Electron affinity, band gap and ionisation energy across films that contain sulfur

Below are 12 films that contain sulfur. For each one, the table gives electron affinity, band gap and ionisation energy. The values come from PBE0@PBE calculations in GPAW. The structures used here come from an earlier relaxation with PBE.

```
crystal	crystal structure	film	electron affinity (eV)	band gap (eV)	ionisation energy (eV)
SnPbTeS(11-20)	R3m	6.6 Å	3.609	1.423	5.032
NaBiSeS(100)	Pmn2_1	6.3 Å	2.823	2.546	5.369
SnS(110)	Pnma	5.7 Å	3.922	2.125	6.047
ZnS(10-10)	P6_3mc	7.8 Å	3.518	2.751	6.268
BaSeS(010)	Cc	4.9 Å	2.818	3.497	6.315
Zn2SeS(010)	Pmc2_1	20.5 Å	3.499	3.323	6.822
AlAgSeS(010)	Cc	12.5 Å	3.540	3.408	6.948
Mg2SO(110)	P4/mmm	9.7 Å	1.807	5.172	6.979
CdS(10-10)	wurtzite	14.5 Å	4.053	2.937	6.990
Cd4SeS3(010)	Cm	8.5 Å	3.756	3.290	7.046
MgZnSeS(11-20)	P3m1	6.0 Å	2.815	4.378	7.193
AgGaS2(110)	I-42d	4.1 Å	3.265	4.282	7.547
```

As a rule, a larger band gap comes with a higher ionisation energy. The rule is not strict. The tendency does not hold for BaSeS(010) and CdS(10-10). The band gap is 3.497 eV for BaSeS(010) and 2.937 eV for CdS(10-10). The ionisation energy is 6.315 eV for BaSeS(010) and 6.990 eV for CdS(10-10), so lower for BaSeS(010). The band gap ranges from 1.423 eV for SnPbTeS(11-20) to 5.172 eV for Mg2SO(110).